## Crystals that contain silicon compared by mean nearest-neighbour distance and band gap

The mean nearest-neighbour distance and band gap of 14 crystals that contain silicon were calculated with r2SCAN in VASP and are gathered in the table that follows. No calculation lies behind the mean atomic mass, which is determined by the composition given in the formula.

| crystal | structure | mean atomic mass (u) | mean nearest-neighbour distance (Å) | band gap (eV) |
|---|---|---|---|---|
| YNbSiGeO8 | I-4m2 | 34.21 | 1.7635 | 3.262 |
| Al2Ga2SiO8 | Cm | 26.88 | 1.7928 | 4.135 |
| RbAlSiO4 | P6_3 | 29.22 | 1.8426 | 5.266 |
| Si4Sn | I-4m2 | 46.21 | 2.4198 | 0.385 |
| Si5Ge4Sn3 | P31m | 65.59 | 2.4696 | 0.000 |
| Si3CO8 | C2/m | 18.69 | 1.6537 | 3.503 |
| MgCdSi4Sn2O12 | C2 | 33.92 | 1.7402 | 3.724 |
| SiGeSn4As8 | Pm | 83.92 | 2.4963 | 0.000 |
| SiSn2 | Imma | 88.50 | 2.6338 | 0.000 |
| Na2SrSiS4 | P-42c | 36.24 | 2.4436 | 2.689 |
| SrSi2 | CdI2 type | 47.93 | 2.6730 | 0.000 |
| PdSi | I-4m2 | 67.25 | 2.5017 | 0.000 |
| ZrSiGe2O8 | Cmmm | 32.71 | 1.8647 | 2.820 |
| Ba2TiSi2O8 | P4bm | 38.98 | 1.7898 | 4.420 |

On the whole, the band gap runs against the mean nearest-neighbour distance. Where the mean nearest-neighbour distance is larger, the band gap is usually smaller. Among the crystals that break the pattern are RbAlSiO4 and Si3CO8, where a larger mean nearest-neighbour distance for RbAlSiO4 (1.8426 Å against 1.6537 Å) goes with a larger band gap (5.266 eV against 3.503 eV). The same pattern is broken again by Al2Ga2SiO8 and YNbSiGeO8. Here Al2Ga2SiO8 shows the larger mean nearest-neighbour distance (1.7928 Å, while YNbSiGeO8 has 1.7635 Å), and still the band gap of Al2Ga2SiO8, 4.135 eV, is larger than the 3.262 eV of YNbSiGeO8. Separating out the 7 crystals that contain oxygen gives a mean band gap of 3.876 eV for that group and 0.439 eV for the remainder. The crystals Si4Sn and Na2SrSiS4 have nearly the same mean nearest-neighbour distance, 2.4198 Å and 2.4436 Å, but their band gap differs clearly, at 0.385 eV and 2.689 eV.

Whether every one of these crystals can be synthesised is not something these calculations reveal, and some are known only as hypothetical structures.